All entries are calculated values: the density, shear modulus and Debye temperature of 9 crystals of space group Cmc2_1, computed with MACE-MPA-0+D3(BJ) using MACE 0.3.16.

\begin{tabular}{lrrr}
\hline
crystal & density (g/cm³) & shear modulus (GPa) & elastic Debye temperature (K) \\
\hline
Li2AgI3 & 4.294 & 3.77 & 99.2 \\
RbNaS3 & 2.524 & 9.12 & 211.2 \\
RbKS3 & 2.566 & 9.96 & 213.9 \\
Zn3Te2S & 5.338 & 20.95 & 226.1 \\
In3As2P & 5.257 & 24.85 & 239.9 \\
Na2GeS3 & 2.436 & 11.47 & 250.3 \\
Li2GeS3 & 2.564 & 15.66 & 305.2 \\
MgZnCdO3 & 5.222 & 28.96 & 334.5 \\
Hf2GeN2O3 & 7.962 & 67.09 & 408.1 \\
\hline
\end{tabular}

Shear modulus and density are positively correlated in this set: crystals whose shear modulus is higher mostly have a higher density. The trend does not hold for Na2GeS3 and Li2AgI3. Although the shear modulus of Na2GeS3, 11.47 GPa, is higher than that of Li2AgI3, 3.77 GPa, the density of Na2GeS3 (2.436 g/cm³) is lower than that of Li2AgI3 (4.294 g/cm³). Among these crystals, Hf2GeN2O3 has the highest density (7.962 g/cm³) and Na2GeS3 the lowest density (2.436 g/cm³).